## Crystals that contain nitrogen: formation energy, Fermi velocity and density of states near the Fermi level

This table lists the formation energy, Fermi velocity and density of states near the Fermi level of 7 crystals that contain nitrogen. The values were calculated with PBE in Quantum ESPRESSO.

| crystal | formation energy (eV/atom) | mean Fermi velocity (×10⁵ m/s) | DOS within 0.2 eV of the Fermi level (states/eV per atom) |
|---|---|---|---|
| Hf2PN (R-3m) | −1.3618 | 4.45 | 0.222 |
| Hg2NF (R3m) | 0.1629 | 2.68 | 0.294 |
| HfCrCN (P4/mmm) | −0.7125 | 4.13 | 0.423 |
| CaN2 (I4/mmm) | −0.5053 | 5.33 | 0.459 |
| Mn2HN (R-3m) | −0.1774 | 3.02 | 0.476 |
| Zr2SeN (P4/mmm) | −0.8152 | 7.05 | 0.611 |
| RuWN2 (P4/mmm) | 0.5004 | 3.81 | 0.773 |

Most crystals with a higher formation energy show a lower Fermi velocity. This does not have to hold for every pair. The trend does not hold for CaN2 and Hf2PN. CaN2 has a formation energy of −0.5053 eV/atom, while Hf2PN has −1.3618 eV/atom. However, CaN2 has a Fermi velocity of 5.33 ×10⁵ m/s, which is higher than the 4.45 ×10⁵ m/s of Hf2PN. The table spans values of the formation energy from −1.3618 eV/atom to 0.5004 eV/atom. The top value is found for RuWN2. The bottom value is found for Hf2PN.